Using SIESTA, the surface energy, density of states near the Fermi level and work function of 10 films with (100) faces were calculated with LDA. The results are set out in the table below.

| crystal | crystal structure | film | surface energy (J/m²) | DOS within 0.2 eV of the Fermi level (states/eV per atom) | work function (eV) |
|---|---|---|---|---|---|
| PdBiSb(100) | P-1 | 8.0 Å | 0.890 | 0.511 | 4.66 |
| Cu2AuSn3(100) | C2/m | 10.9 Å | 1.099 | 0.425 | 4.45 |
| TiGaSb(100) | Fdd2 | 3.9 Å | 1.351 | 0.645 | 4.53 |
| Y3Au2(100) | P4/mbm | 12.1 Å | 1.586 | 1.072 | 3.15 |
| ZrPtSi2(100) | Pmn2_1 | 6.1 Å | 1.622 | 0.495 | 4.38 |
| NiAs2(100) | Pnnm | 9.5 Å | 1.728 | 0.348 | 4.82 |
| Al8Co3(100) | C2/m | 4.0 Å | 1.885 | 0.970 | 4.14 |
| WO2(100) | rutile | 12.3 Å | 2.310 | 0.322 | 6.00 |
| NiGe(100) | Pnma | 10.6 Å | 2.332 | 0.433 | 4.72 |
| TiMo(100) | Cmmm | 7.9 Å | 2.974 | 1.163 | 3.26 |

- On the whole, the density of states near the Fermi level is lower where the work function is larger, though the tendency is not without exceptions.
- Compare PdBiSb(100) with Cu2AuSn3(100). The work function of PdBiSb(100) is 4.66 eV, that of Cu2AuSn3(100) 4.45 eV, and yet the density of states near the Fermi level of PdBiSb(100) (0.511 states/eV per atom) is higher than that of Cu2AuSn3(100) (0.425 states/eV per atom).
- No crystal in the table exceeds WO2(100) in work function, which reaches 6.00 eV there, and none falls below Y3Au2(100), at 3.15 eV.